Computed mean nearest-neighbour distance and maximum zone-centre phonon frequency without LO shift of selected crystals of three elements

Listed here are 9 crystals of three elements together with their mean nearest-neighbour distance and maximum zone-centre phonon frequency without LO shift. The values come from MACE-MPA-0 calculations run in MACE. The mean atomic mass is not a result of the calculations. It follows directly from the formula.

| crystal | mean nearest-neighbour distance (Å) | max. phonon at Γ, no LO shift (cm⁻¹) | mean atomic mass (u) |
|---|---|---|---|
| Co2NiSn (Heusler) | 2.5580 | 194.81 | 74 |
| Zr3HfS8 (P-4m2) | 2.5462 | 329.59 | 59 |
| TiBiO3 (cubic perovskite) | 2.1463 | 482.23 | 61 |
| CaTi3O6 (P4/mmm) | 2.0948 | 739.42 | 28 |
| CaZn3O4 (R3m) | 2.0308 | 550.52 | 38 |
| Zn2CuO3 (P6_3mc) | 1.9822 | 469.42 | 40 |
| ScGa3O6 (R3) | 1.9607 | 636.56 | 35 |
| TlGeN2 (P6_3/mmc) | 1.9213 | 762.03 | 76 |
| ZrS2O6 (Pa-3) | 1.6140 | 923.10 | 28 |

- In most cases, a crystal whose maximum zone-centre phonon frequency without LO shift is higher has a smaller mean nearest-neighbour distance.
- The trend does not hold for CaTi3O6 and Zn2CuO3. Although CaTi3O6 has a higher maximum zone-centre phonon frequency without LO shift (739.42 cm⁻¹ versus 469.42 cm⁻¹), its mean nearest-neighbour distance is larger, at 2.0948 Å compared with 1.9822 Å.
- The maximum zone-centre phonon frequency without LO shift is highest for ZrS2O6 and lowest for Co2NiSn, with values of 923.10 cm⁻¹ and 194.81 cm⁻¹.